## Minimum direct gap and mean nearest-neighbour distance across crystals of space group R3m that contain chlorine

The table below lists 7 crystals of space group R3m that contain chlorine with their minimum direct gap and mean nearest-neighbour distance, all calculated with PBE in VASP 6.6.1.

```
crystal   minimum direct gap (eV)  mean nearest-neighbour distance (Å)
LaCuSbCl                     1.47                               2.4786
NaAgBrCl                     2.29                               2.8490
NaLiICl                      3.32                               2.8540
CsNaICl                      3.51                               3.2471
CsLiICl                      3.66                               3.1016
CsKICl                       3.79                               3.4468
CsRbICl                      3.80                               3.5458
```

Crystals with a larger mean nearest-neighbour distance mostly have a larger minimum direct gap as well, although this is a tendency rather than a strict rule. Not every pair follows this. Although CsNaICl has a larger mean nearest-neighbour distance than CsLiICl (3.2471 Å against 3.1016 Å), its minimum direct gap is smaller (3.51 eV against 3.66 eV). The mean nearest-neighbour distance of NaAgBrCl (2.8490 Å) is close to that of NaLiICl (2.8540 Å). Their minimum direct gap, however, is quite different, 2.29 eV for NaAgBrCl and 3.32 eV for NaLiICl.